**A table of crystals that contain sulfur with their mean nearest-neighbour distance, band gap and density**

The values in the table were not taken from experiment but calculated with r2SCAN+D3(BJ) in the unnamed plane-wave code: they gave the mean nearest-neighbour distance, band gap and density of 13 crystals that contain sulfur. The column for mean atomic mass did not come from the calculations. It was worked out from the formula.

\begin{tabular}{lrrrrr}
\hline
crystal & structure & mean nearest-neighbour distance (Å) & band gap (eV) & mean atomic mass (u) & density (g/cm³) \\
\hline
BiSb3Se4S2 & Pm & 2.7027 & 0.39 & 95 & 5.88 \\
H2C9S2N2Cl2 & P-1 & 1.3704 & 1.29 & 16 & 1.98 \\
GeS2 & rutile & 2.3296 & 0.00 & 46 & 3.87 \\
Hf3SeS5 & R3 & 2.5523 & 1.26 & 86 & 6.24 \\
Bi2S2O & P4/nmm & 2.4966 & 1.10 & 100 & 7.64 \\
Zn2In2S5 & R3m & 2.3790 & 0.39 & 58 & 4.42 \\
HfTiSe2S2 & P2/m & 2.5019 & 0.27 & 75 & 5.60 \\
GaS & R3m & 2.3256 & 1.90 & 51 & 3.93 \\
H2C3S2 & P2\_1/c & 1.3067 & 1.42 & 15 & 1.79 \\
NbSnSe2S2 & P3m1 & 2.5674 & 0.00 & 72 & 5.32 \\
Hf3Se5S & Cm & 2.6199 & 0.87 & 107 & 7.16 \\
Zn5Te2Se2S & R3m & 2.4563 & 0.91 & 77 & 5.36 \\
Nb2TeS3 & Pmn2\_1 & 2.5153 & 0.00 & 68 & 5.25 \\
\hline
\end{tabular}

At one end of the range stood Bi2S2O, with a density of 7.64 g/cm³, the highest density in the table. At the other end stood H2C3S2, with 1.79 g/cm³. When the crystals were compared by density and by mean atomic mass, a higher density was mostly matched by a higher mean atomic mass. Comparing Hf3SeS5 with BiSb3Se4S2 gave a counterexample. The density of Hf3SeS5, 6.24 g/cm³, was higher than that of BiSb3Se4S2, 5.88 g/cm³, whereas its mean atomic mass, 86 u, was lower than the 95 u found for BiSb3Se4S2. Despite having the heavier atoms, BiSb3Se4S2 was the less dense crystal. Its volume per atom was 27.0 Å³, while that of Hf3SeS5 was 22.9 Å³. Density is the mean atomic mass divided by the volume per atom, and here the volume ratio exceeded the mass ratio. Whether all of these crystals can actually be made was not settled by the calculations, and some of them exist only on paper.